## Calculated densities of states near the Fermi level of crystals that contain gallium

Using VASP 6.6.1 at the PBE level, we have calculated the densities of states near the Fermi level of 17 crystals that contain gallium. The results are collected in the table below. Prior to these calculations, all structures were relaxed using PBEsol. The mean atomic mass listed in the table is obtained from the composition alone and not from the calculations.

```
crystal	DOS within 0.2 eV of the Fermi level (states/eV per atom)	mean atomic mass (u)
Ti3Ga2Cu3B (Amm2)	0.69	54
GaTlBi2 (P4/mmm)	0.60	173
GaPd2Sb (Pmn2_1)	0.26	101
Ga2InC2 (I4/mmm)	0.44	56
ZrGa2Cu (P4/nmm)	0.37	74
GaNi2Sb (Pmn2_1)	0.31	77
Ga4Te (P-42_1c)	0.44	81
GaTlAs2 (P4/mmm)	0.37	106
GaTlSb2 (P4/mmm)	0.49	129
Al2Ga (C2/m)	0.39	41
V3Ga (Pm-3n)	1.80	56
LaGa2BiS6 (P4/mmm)	0.23	68
GaCuO2 (R3m)	0.36	41
Ga2FeTe4 (P-42m)	0.39	101
GaRu3 (P6_3/mmc)	1.43	93
LaYGa2S6 (P4/mmm)	0.22	56
TiGa (P4/mmm)	0.70	59
```

Within this set, the density of states near the Fermi level shows no evident dependence on the mean atomic mass. Along the series GaTlAs2 0.37 states/eV per atom, GaTlSb2 0.49 states/eV per atom, GaTlBi2 0.60 states/eV per atom, in which a single element is replaced by the one below it in its group, the density of states near the Fermi level increases at every step.

The synthesisability of all these crystals cannot be assessed from such calculations, and certain of them are known only as hypothetical structures.